Table of change in volume per atom, substitution energy, distance to the site's neighbours and density of states near the Fermi level for palladium-doped crystals

Below are calculated values of the change in volume per atom, substitution energy, distance to the site's neighbours and density of states near the Fermi level for 9 palladium-doped crystals. The method is PBEsol, and the program is VASP.

| crystal | crystal structure | defect | change in volume (%) | substitution energy (eV) | mean distance to neighbours (Å) | DOS within 0.4 eV of the Fermi level (states/eV per atom) |
|---|---|---|---|---|---|---|
| In2Pt | antifluorite | Pd-doped, cell of 24 atoms | -0.090 | 0.216 | 2.7519 | 0.4 |
| NiRuSi2 | P4/mmm | Pd-doped, cell of 32 atoms | 0.827 | 1.145 | 2.6996 | 0.4 |
| Al4Co2NiIr | P4/mmm | Pd-doped, cell of 32 atoms | 1.279 | -0.267 | 2.6900 | 0.4 |
| YIr2 | cubic Laves | Pd-doped, cell of 24 atoms | 0.141 | -0.003 | 2.6757 | 0.7 |
| NiPtSi | Imm2 | Pd-doped, +3% biaxial strain in the (110) plane, cell of 24 atoms | 1.158 | -0.257 | 2.6539 | 0.4 |
| Cu3Pt | Cu3Au type | Pd-doped, cell of 32 atoms | 0.854 | 0.208 | 2.6329 | 0.4 |
| Al2Cu | I4/mcm | Pd-doped, cell of 24 atoms | 1.252 | -1.186 | 2.5690 | 0.4 |
| MnAl2Ni3 | P4/mmm | Pd-doped, cell of 24 atoms | 1.771 | -0.289 | 2.5639 | 0.6 |
| NiCu | P4/mmm | Pd-doped, cell of 32 atoms | 1.428 | -0.116 | 2.5408 | 1.5 |

Most crystals with a higher substitution energy have a smaller change in volume per atom. The rule is not strict. Pd-doped NiCu does not fit the pattern when set beside Pd-doped Al2Cu. Its substitution energy is higher (-0.116 eV against -1.186 eV). Its change in volume per atom is larger (1.428 % against 1.252 %). Of all crystals in the table, Pd-doped NiRuSi2 has the highest substitution energy, at 1.145 eV. The lowest substitution energy belongs to Pd-doped Al2Cu, at -1.186 eV. Among the crystals, 3 contain aluminium. Their mean substitution energy is -0.581 eV, against 0.199 eV for the rest. Only neutral defects are considered. Atoms removed or added are exchanged with the pure elements.